### Crystals of space group P4_2/mnm: Debye temperature and volume per atom

Calculations with PET-OMat-S, performed in UPET, provide the Debye temperature and volume per atom of the 14 crystals of space group P4_2/mnm gathered in the following table.

| crystal | elastic Debye temperature (K) | volume per atom (Å³) |
|---|---|---|
| Tl3Ru | 188.3 | 25.0 |
| ZnSe | 229.7 | 24.9 |
| In3Fe | 270.1 | 21.2 |
| MnF2 | 388.0 | 13.8 |
| ZnO | 370.1 | 13.0 |
| TiNi4As2 | 368.9 | 12.9 |
| CaTa2O6 | 467.4 | 12.9 |
| Ta2PtO6 | 371.4 | 12.5 |
| HfNb2O6 | 538.8 | 12.5 |
| Ta2PdO6 | 417.8 | 12.4 |
| Ta2ZnO6 | 458.5 | 11.9 |
| NiF2 | 462.2 | 11.5 |
| TiO2 | 774.6 | 10.7 |
| SiO2 | 1120.9 | 8.0 |

In terms of volume per atom, the table spans from SiO2, at 8.0 Å³, up to Tl3Ru, at 25.0 Å³. In most cases, a crystal with a larger volume per atom than another has a lower Debye temperature.

Among the departures from this tendency is CaTa2O6. Its volume per atom of 12.9 Å³ exceeds the 12.4 Å³ of Ta2PdO6, whereas its Debye temperature (467.4 K) is higher than the 417.8 K found for Ta2PdO6. Likewise, MnF2 has a larger volume per atom than TiNi4As2 (13.8 Å³ and 12.9 Å³, respectively), but the Debye temperature of MnF2 is higher: 388.0 K, compared with 368.9 K for TiNi4As2. Averaged over the 8 crystals that contain oxygen, the volume per atom is 11.7 Å³, while the remaining crystals average 18.2 Å³.